## The density of states near the Fermi level and work function of films with (010) faces

This table gives the density of states near the Fermi level and work function of 11 films with (010) faces. The figures were calculated, using r2SCAN within GPAW 26.7.0. The geometries used here come from an earlier relaxation with PBE.

| crystal | crystal structure | film | DOS within 0.2 eV of the Fermi level (states/eV per atom) | work function (eV) |
|---|---|---|---|---|
| PdPtSi2(010) | – | 7 Å, Pd at the surface | 0.37 | 4.8 |
| Nb2AsP(010) | Imm2 | 6.9 Å | 0.53 | 4.7 |
| NbW(010) | Cmmm | 9.1 Å | 0.79 | 4.7 |
| WMo3Si8(010) | Immm | 11.8 Å | 0.27 | 4.6 |
| SiGeC(010) | C2/m | 6.9 Å | 0.23 | 4.6 |
| CuAg2Sn(010) | P2_1/m | 7.0 Å | 0.35 | 4.5 |
| GaAlSb2(010) | Cm | 11.2 Å | 0.27 | 4.4 |
| W3SiGe5(010) | Fmm2 | 14.1 Å | 0.54 | 4.4 |
| TiNbGe2(010) | Cmmm | 9.5 Å | 0.62 | 3.8 |
| HfTiSi2(010) | P2_1/m | 9.3 Å | 0.42 | 3.7 |
| TiSi(010) | Cmmm | 12.5 Å | 0.62 | 3.6 |

For the work function, the extremes are PdPtSi2(010) (4.8 eV) and TiSi(010) (3.6 eV), the former being the largest and the latter the smallest. The density of states near the Fermi level and the work function show no obvious connection across these crystals. Averaged over the 3 crystals that contain titanium, the work function is 3.7 eV. For the remaining crystals it is 4.6 eV.